# A table of distance to the site's neighbours and change in volume per atom for point defects in crystals that contain tantalum

What follows is a table of 10 point defects in crystals that contain tantalum together with their distance to the site's neighbours and change in volume per atom. The values are not measured but calculated, using PBEsol as implemented in the unnamed code.

| crystal | crystal structure | defect | mean distance to neighbours (Å) | change in volume (%) |
|---|---|---|---|---|
| TiTaCo8Cu2 | R3m | 12.5% Au | 2.491 | 6.1 |
| Zr5TaGe4 | P4/m | In-doped, cell of 30 atoms | 2.843 | 1.4 |
| TaNb2N3 | P-6m2 | 16.7% O | 2.273 | 0.6 |
| Ta4NbN5 | P-6m2 | Zr-doped, cell of 40 atoms | 2.264 | 0.6 |
| TaAs | I4_1md | Hf-doped, cell of 36 atoms | 2.634 | 0.5 |
| Ta2VO6 | P4_2/mnm | F-doped, cell of 36 atoms | 2.191 | 0.4 |
| TaNbV2O10 | Pm | 10% N | 1.655 | 0.1 |
| ZrHf2Ta3N6 | P3m1 | 8.33% Nb | 2.220 | 0.0 |
| Ta3NbC4 | Cmmm | Mo-doped, cell of 32 atoms | 2.213 | -0.4 |
| TaNb2SiC4 | P3m1 | N-doped, cell of 32 atoms | 2.014 | -0.5 |

Comparing the distance to the site's neighbours with the change in volume per atom, one finds that the two mostly rise together, a larger distance to the site's neighbours going with a larger change in volume per atom in most of the table. A departure from this tendency is seen for ZrHf2Ta3N6 with 8.33% Nb and F-doped Ta2VO6. Of the two, ZrHf2Ta3N6 with 8.33% Nb has the larger distance to the site's neighbours, 2.220 Å compared with 2.191 Å, whereas its change in volume per atom, 0.0 %, is smaller than the 0.4 % of F-doped Ta2VO6.